## Maximum atomic spin moment and density of states near the Fermi level across point defects in crystals that contain titanium

Calculations with PBEsol in FLEUR supplied the maximum atomic spin moment and density of states near the Fermi level shown for the 7 point defects in crystals that contain titanium in this table. The geometries are taken from an earlier relaxation carried out with PBE.

\begin{tabular}{lrrrr}
\hline
crystal & crystal structure & defect & max. spin moment of an atom (μB) & DOS within 0.4 eV of the Fermi level (states/eV per atom) \\
\hline
Ti4Co7Ge6 & Im-3m & 14.3\% Au & 0.6 & 0.78 \\
TiMnP2 & P-3m1 & 25\% Se & 2.8 & 0.71 \\
TiAlCoPt & Pmmm & 25\% Sc & 0.8 & 0.70 \\
Ti4Al7Co & Pmmm & 14.3\% Zn & 0.9 & 0.68 \\
Ti5CN4 & I4/m & 20\% Mn & 2.8 & 0.49 \\
TiBr3 & – & 16.7\% Se, sheet & 0.4 & 0.39 \\
Hf2TiC3 & P-3m1 & Mn-doped, cell of 24 atoms & 2.4 & 0.17 \\
\hline
\end{tabular}

Of the crystals in the table, Ti4Co7Ge6 with 14.3% Au has the highest density of states near the Fermi level, at 0.78 states/eV per atom, and Mn-doped Hf2TiC3 has the lowest, at 0.17 states/eV per atom. Plotted against each other, the density of states near the Fermi level and the maximum atomic spin moment of these crystals scatter without a clear trend. A mean density of states near the Fermi level of 0.72 states/eV per atom is found for the 3 crystals that contain cobalt, compared with 0.44 states/eV per atom for all other entries.